For 10 crystals of four elements I computed the effective hole mass, minimum direct gap and effective electron mass with WC in GPAW. The table gives the results. The calculations start from structures previously relaxed with PBE. Only the mean atomic mass is not a calculated quantity here, since it follows from the formula.

```
crystal      structure  hole mass (mₑ)  minimum direct gap (eV)  mean atomic mass (u)  electron mass (mₑ)
BiSbTe2Se           Cm            0.26                    0.331                   133               0.107
HfTiPb2O6         P4mm            0.53                    2.047                    74               0.826
Al2InSbAs2          Cm            0.11                    0.515                    73               0.048
Ga2InAsP2        I-4m2            0.09                    0.452                    65               0.037
AlGaSbP     I2_12_12_1            0.14                    0.348                    62               0.078
Li2NbSbO6          R-3            2.12                    3.104                    32               0.700
Sc2AlGaN4           Cm            0.42                    1.488                    30               0.404
Li2AlAgN2       Pmn2_1            1.74                    0.380                    29               0.305
YGa2B3N6          P3m1            0.59                    1.123                    29               1.824
KSbN2O8            R-3            2.74                    2.175                    26               0.892
```

Broadly, the effective hole mass rises with the effective electron mass across the table, though not in every case. This does not hold for HfTiPb2O6 and Li2AlAgN2. With 0.826 mₑ against 0.305 mₑ, HfTiPb2O6 has the larger effective electron mass, yet its effective hole mass is smaller: 0.53 mₑ against 1.74 mₑ. The largest effective hole mass I found is that of KSbN2O8 (2.74 mₑ). The smallest effective hole mass is that of Ga2InAsP2 (0.09 mₑ).